## Calculated formation energy and mean nearest-neighbour distance for crystals of space group Pm

The table lists the formation energy and mean nearest-neighbour distance of 11 crystals of space group Pm, calculated with rVV10 in the unnamed code. No calculation enters the mean atomic mass, which follows from the formula.

```
crystal       formation energy (eV/atom)  mean atomic mass (u)  mean nearest-neighbour distance (Å)
ReMo3O12                          −1.987                  41.6                                 1.80
Ti4Te3Se4S                        −0.851                  76.9                                 2.61
Ge4Sn4TeSe7                       −0.331                  90.4                                 2.72
TiSnPb2S6                         −0.734                  77.3                                 2.49
Mo4Te3Se4S                        −0.472                  92.9                                 2.58
BiSb3Te6                          −0.146                 134.0                                 3.08
Pt2Mo2Te7Se                       −0.192                 129.5                                 2.71
Pb4S3O                            −0.734                 117.6                                 2.67
Cu2Ge2TeSe2S                      −0.129                  73.7                                 2.55
Hg6Sn2Te3Se5                      −0.143                 138.7                                 2.91
Ga2Bi2Te3S3                       −0.301                 103.6                                 2.71
```

The mean atomic mass tends to be higher where the mean nearest-neighbour distance is larger. One exception: Ge4Sn4TeSe7 has a larger mean nearest-neighbour distance than Pb4S3O (2.72 Å against 2.67 Å), while its mean atomic mass is lower (90.4 u against 117.6 u). Whether every crystal listed can be made is not settled by these calculations. Some are known only on paper.